The table lists formation energy, elastic constant C13 and elastic constant C11 for 14 crystals that contain gallium. We compute all values with PET-OMAD-S in UPET.

```
crystal        structure  formation energy (eV/atom)  C13 (GPa)  C11 (GPa)
Ga4C3               R-3m                       0.509       59.9     292.52
MgZn4GaOs2          R-3m                       0.222       79.8     232.42
AlGaBi2           P4/mmm                       0.155       43.8      69.13
Ga2In2Bi2SbAs        R3m                      -0.011       26.6      67.41
Ga3InAsN3           P3m1                      -0.170       72.3     172.67
Ga5AsP2N2            R3m                      -0.203       52.9     158.97
GaIn2As3            P3m1                      -0.211       30.6      97.12
Ga3In2N5             R3m                      -0.299       86.0     261.05
GaPt6Sb           P4/mmm                      -0.327      171.2     265.98
Ga2AsP             P-4m2                      -0.350       53.2     134.93
GaInS2            P4/mmm                      -0.430       50.1      95.55
TiAlGa            I4_1md                      -0.477       57.0     175.09
AlGaSe3              R3c                      -0.597       46.1     127.25
Al2Ga3AsN4           R3m                      -0.674       38.5     225.24
```

The formation energy is highest for Ga4C3 (0.509 eV/atom) and lowest for Al2Ga3AsN4 (-0.674 eV/atom). The elastic constant C13 does not follow the formation energy in any clear way here. Calculations of this kind leave open whether every crystal here can be made. Some of them exist only on paper.